Calculated values of maximum shift of a host atom, gap between filled and empty levels and defect formation energy for point defects in crystals that contain silicon

The following table reports calculated maximum shift of a host atom, gap between filled and empty levels and defect formation energy for 9 point defects in crystals that contain silicon, obtained with PBEsol in the unnamed plane-wave code.

| crystal | crystal structure | defect | max. shift of a host atom (Å) | gap between filled and empty levels (eV) | defect formation energy (eV) |
|---|---|---|---|---|---|
| SiGeO4 | C222_1 | Si interstitial, cell of 25 atoms | 0.8 | 2.46 | 2.563 |
| HfSi4C5 | I-4 | C interstitial, cell of 41 atoms | 0.7 | 0.53 | 4.324 |
| SiGeSn2O8 | Cmm2 | O interstitial, cell of 49 atoms | 0.5 | 1.59 | 2.500 |
| Si6Ge3Sn2C | P1 | C-on-Ge antisite (next to 1 C), cell of 36 atoms | 0.4 | 0.00 | 2.563 |
| Si3Ge6SnPb2 | P31m | Pb-on-Si antisite (next to 3 Ge and 1 Pb), cell of 36 atoms | 0.3 | 0.00 | 0.186 |
| TiSiN2O | Cc | Si-on-Ti antisite, cell of 40 atoms | 0.2 | 2.47 | 0.516 |
| Si5Ge7Sn2 | Imm2 | Ge-on-Sn antisite, cell of 28 atoms | 0.2 | 0.07 | −0.162 |
| Si2Ge3Sn | I-4m2 | Sn-on-Ge antisite (next to 2 Si and 2 Sn), +1% biaxial strain in the (001) plane, cell of 54 atoms | 0.1 | 0.05 | 0.325 |
| Si5GeN8 | I-4 | Ge-on-Si antisite (site 1 of 2), cell of 56 atoms | 0.1 | 3.56 | 2.465 |

The defect formation energy ranges from −0.162 eV for the Ge-on-Sn antisite in Si5Ge7Sn2 to 4.324 eV for the C interstitial in HfSi4C5. The maximum shift of a host atom and the defect formation energy are positively correlated: where the maximum shift of a host atom is larger, the defect formation energy is usually higher too. For the Pb-on-Si antisite in Si3Ge6SnPb2 and the Ge-on-Si antisite in Si5GeN8 the trend is reversed: the Pb-on-Si antisite in Si3Ge6SnPb2 has the larger maximum shift of a host atom of the two (0.3 Å against 0.1 Å), while its defect formation energy is lower (0.186 eV against 2.465 eV). The 5 crystals that contain tin have a mean defect formation energy of 1.082 eV, compared with 2.467 eV for the remaining crystals. Only neutral defects are considered here, and the energies assume that atoms are exchanged with the pure elements.